We calculated the band gaps of 12 crystals of space group Imm2 that contain nitrogen with LDA, using VASP, and collected the results in the table below. We took structures that had already been relaxed with PBE. The mean atomic mass needs no calculation of this kind, since the formula fixes it.

```
crystal	band gap (eV)	mean atomic mass (u)
AlB2N3	2.92	15.10
ScAlGaN3	1.53	30.61
YSc2In2N5	1.15	47.85
ScGaInN3	1.04	45.25
Hf3Ti3N8	0.77	56.51
Zr3Hf3N8	0.62	65.80
YScAlN3	0.47	33.81
ZrTi2TaVN5	0.00	48.89
ZrHfNbN3	0.00	67.44
Hf3C3N8	0.00	48.83
Ti2WMoCN	0.00	66.92
Hf3Pb3N8	0.00	90.65
```

Among the 3 crystals that contain aluminium, the mean band gap comes to 1.64 eV. The other crystals reach a mean of 0.40 eV. As a rule of thumb for this table, the higher the mean atomic mass, the smaller the band gap, although the trend is not strict. One exception is Zr3Hf3N8 compared with Hf3C3N8: Zr3Hf3N8 has the higher mean atomic mass of the two (65.80 u against 48.83 u), yet its band gap is larger (0.62 eV against 0.00 eV).